Values of substitution energy and density of states near the Fermi level for 16 point defects in crystals that contain indium are given below. They were calculated with the unnamed plane-wave code at the PBEsol level.

| crystal | crystal structure | defect | substitution energy (eV) | DOS within 0.4 eV of the Fermi level (states/eV per atom) |
|---|---|---|---|---|
| Zr2InN | P6_3/mmc | C-doped, cell of 32 atoms | 1.5 | 0.39 |
| InMo6As | Pm-3 | Hg-doped, cell of 32 atoms | 0.5 | 0.52 |
| Ba2MgInGe2 | Pmm2 | Mn-doped, cell of 24 atoms | 1.0 | 0.51 |
| In2Ag | I4/mcm | Cd-doped, cell of 24 atoms | 0.3 | 0.38 |
| InPd3 | I4/mmm | Ni-doped, cell of 32 atoms | 0.6 | 0.64 |
| InRh | CsCl type | Ga-doped, cell of 32 atoms | -0.3 | 0.51 |
| InNi | P6/mmm | Hg-doped, cell of 36 atoms | 0.7 | 0.55 |
| InSb | Cmcm | Ti-doped, cell of 24 atoms | 0.2 | 0.47 |
| NaIn2TlC2 | P-6m2 | Cd-doped, cell of 24 atoms | 0.6 | 0.29 |
| Ti3In | P6_3/mmc | Pb-doped, cell of 24 atoms | 0.2 | 1.21 |
| In2CuAu3 | P4mm | Ag-doped, cell of 24 atoms | 0.3 | 0.31 |
| GaIn3GeTe5 | Imm2 | Bi-doped, cell of 30 atoms | 0.6 | 0.39 |
| La2GaIn | P4/mmm | Sn-doped, cell of 32 atoms | -0.3 | 0.70 |
| In3SbTe2 | Immm | Cl-doped, cell of 30 atoms | -0.6 | 0.33 |
| Ga4In2Sb3P3 | Pmm2 | Zn-doped, cell of 24 atoms | 0.2 | 0.11 |
| Ti2InN | P6_3/mmc | Hf-doped, cell of 32 atoms | 0.3 | 0.52 |

For these crystals, the substitution energy and the density of states near the Fermi level appear unrelated.